This table holds the formation energy, density and volume per atom for 11 crystals that contain silicon. None of it is measured: the numbers were computed with r2SCAN, using the unnamed plane-wave code.

| crystal | formation energy (eV/atom) | density (g/cm³) | volume per atom (Å³) |
|---|---|---|---|
| SiSn5N8 (Pm) | 0.039 | 5.70 | 15.27 |
| WMoSi2Ge2 (P4mm) | −0.161 | 9.38 | 14.20 |
| Ni5Pd3Si2Ge6 (Pm) | −0.330 | 8.14 | 14.08 |
| Ti2TaMoSi4 (Pmm2) | −0.342 | 6.69 | 15.04 |
| Hf4WSi5 (R-3m) | −0.372 | 9.41 | 18.31 |
| Ru2Si (Pnma) | −0.403 | 9.81 | 12.98 |
| Ni5Pd2IrSi8 (Cm) | −0.507 | 7.38 | 12.99 |
| Si4GePbN8 (Pm) | −0.589 | 5.07 | 11.80 |
| ThSi (Pnma) | −0.725 | 8.85 | 24.40 |
| ZrCo2Si2 (I4/mmm) | −0.761 | 6.63 | 13.28 |
| Li6WSiS8 (P-42m) | −1.112 | 1.99 | 26.64 |

As far as this table goes, the volume per atom and the density are not related in any obvious way. For reference, the density follows from two numbers: the mean atomic mass and the volume per atom. Divide the first, in u, by the second, in Å³, and multiply by 1.6605 to get g/cm³. For the 3 entries that contain tungsten, the mean volume per atom comes to 19.72 Å³. For all other entries it is 14.98 Å³.